**Calculated ionisation energy, surface energy and mean nearest-neighbour distance of films with (001) faces**

The table lists the ionisation energy, surface energy and mean nearest-neighbour distance of 11 films with (001) faces, as calculated with r2SCAN in VASP.

| crystal | crystal structure | film | ionisation energy (eV) | surface energy (J/m²) | mean nearest-neighbour distance (Å) |
|---|---|---|---|---|---|
| NaBiF6(001) | Fm-3m | 13.0 Å | 10.44 | 0.1 | 2.034 |
| Na4ZnCdS4(001) | I222 | 16.3 Å | 5.07 | 0.3 | 2.549 |
| BaO(001) | rock salt | 8.4 Å | 3.21 | 0.4 | 2.712 |
| CaMoO4(001) | I4_1/a | 5.7 Å | 7.67 | 0.5 | 1.864 |
| LaAs(001) | rock salt | 6.2 Å | 3.76 | 0.6 | 2.976 |
| AlGaS3(001) | C2/m | 13.5 Å | 6.77 | 0.7 | 2.259 |
| MgF2(001) | Pa-3 | 4.9 Å | 8.73 | 0.9 | 1.913 |
| NbInO4(001) | P2/c | 5.1 Å | 7.20 | 1.3 | 1.907 |
| SiGeO4(001) | C2 | 19.0 Å | 8.42 | 1.4 | 1.644 |
| Al2Ge2O7(001) | C2/c | 13.7 Å | 8.21 | 1.5 | 1.742 |
| GeO2(001) | P4_12_12 | 5.4 Å | 8.38 | 1.7 | 1.697 |

- The table shows a tendency for the ionisation energy to be lower in crystals whose mean nearest-neighbour distance is larger.
- One exception concerns NaBiF6(001) and Al2Ge2O7(001). The mean nearest-neighbour distance is larger for NaBiF6(001) (2.034 Å) than for Al2Ge2O7(001) (1.742 Å), while the ionisation energy of NaBiF6(001), at 10.44 eV, is higher than that of Al2Ge2O7(001), at 8.21 eV.
- A further exception is MgF2(001). Its mean nearest-neighbour distance of 1.913 Å is larger than the 1.864 Å of CaMoO4(001), yet its ionisation energy, 8.73 eV, is higher than that of CaMoO4(001) (7.67 eV).